For 6 crystals of space group Pm-3m that contain nitrogen, density of states near the Fermi level, lattice parameter a and formation energy were calculated with PBEsol using SIESTA. The results are given below. Mean atomic masses are derived from the formulas, not from the calculations.

```
crystal  mean atomic mass (u)  DOS within 0.2 eV of the Fermi level (states/eV per atom)  a (Å)  formation energy (eV/atom)
ZrNb3N4                  53.2                                                      0.448   4.44                      -1.578
HfNb3N4                  64.2                                                      0.439   4.42                      -1.580
Ta4CN3                   97.2                                                      0.408   4.40                      -1.168
Zr3NbN4                  52.8                                                      0.389   4.52                      -1.969
Hf4CN3                   96.0                                                      0.263   4.53                      -1.939
Hf4C3N                   95.5                                                      0.172   4.59                      -1.399
```

The data show a tendency for density of states near the Fermi level to decrease as lattice parameter a increases: entries with a larger lattice parameter a mostly have a lower density of states near the Fermi level. Compared with Ta4CN3, ZrNb3N4 has a larger lattice parameter a (4.44 Å against 4.40 Å) but a higher density of states near the Fermi level (0.448 states/eV per atom against 0.408 states/eV per atom), contrary to the tendency.